# Net spin moment per atom and degree of spin polarisation near the Fermi level of crystals that contain silicon

The net spin moment per atom and degree of spin polarisation near the Fermi level listed here for 8 crystals that contain silicon are calculated values. We obtained them with revPBE in FLEUR MaX-R8.1. The structures used here are not relaxed with the same method. They were relaxed earlier with PBE.

| crystal | structure | net moment per atom (μB) | degree of spin polarisation (%) |
|---|---|---|---|
| TiSi2 | fluorite | 0.1 | 9.7 |
| CoNiSi | half-Heusler | 0.5 | 64.9 |
| MnSi | P2_13 | 0.5 | 56.5 |
| MnSi2 | I4/mmm | 0.3 | 73.0 |
| CoSi | CsCl type | 0.3 | 58.3 |
| Fe3Si | Pm-3n | 1.6 | 10.5 |
| DyTiSi | P4/nmm | 1.7 | 81.2 |
| MnSi2 | fluorite | 0.6 | 33.1 |

In this table the net spin moment per atom and the degree of spin polarisation near the Fermi level show no clear relation. The highest degree of spin polarisation near the Fermi level here is that of DyTiSi, 81.2 %, and the lowest is that of TiSi2, 9.7 %.